Table of minimum direct gaps for crystals that contain strontium

For 11 crystals that contain strontium we calculated the minimum direct gaps with r2SCAN, using Quantum ESPRESSO 7.5, and the results are collected in the following table. The geometries were not relaxed in this step, but earlier with PBEsol. We list the mean atomic mass for reference. It is worked out from the formula, not from the calculations.

| crystal | structure | minimum direct gap (eV) | mean atomic mass (u) |
|---|---|---|---|
| K2SrC2O6 | R-3m | 4.486 | 25.98 |
| SrTiO3 | P4mm | 2.869 | 36.70 |
| Sr2ZrTiO6 | Pmm2 | 3.494 | 41.03 |
| Sr2OsH6 | Fm-3m | 2.872 | 41.28 |
| BaSrTi2O6 | Fm-3m | 2.358 | 41.67 |
| SrZrO3 | I4/mcm | 4.393 | 45.37 |
| SrCl2 | Pnnm | 5.962 | 52.84 |
| Sr3PCl3 | Pm-3m | 1.940 | 57.17 |
| SrHfO3 | P4/mbm | 4.099 | 62.82 |
| SrHfO3 | cubic perovskite | 4.250 | 62.82 |
| SrAgP | P6_3/mmc | 0.587 | 75.49 |

The minimum direct gap spans from 0.587 eV for SrAgP to 5.962 eV for SrCl2. In this table the mean atomic mass and the minimum direct gap are not related in any clear way.

Calculations of this kind do not show whether all of these crystals can actually be made, and some of them exist only on paper.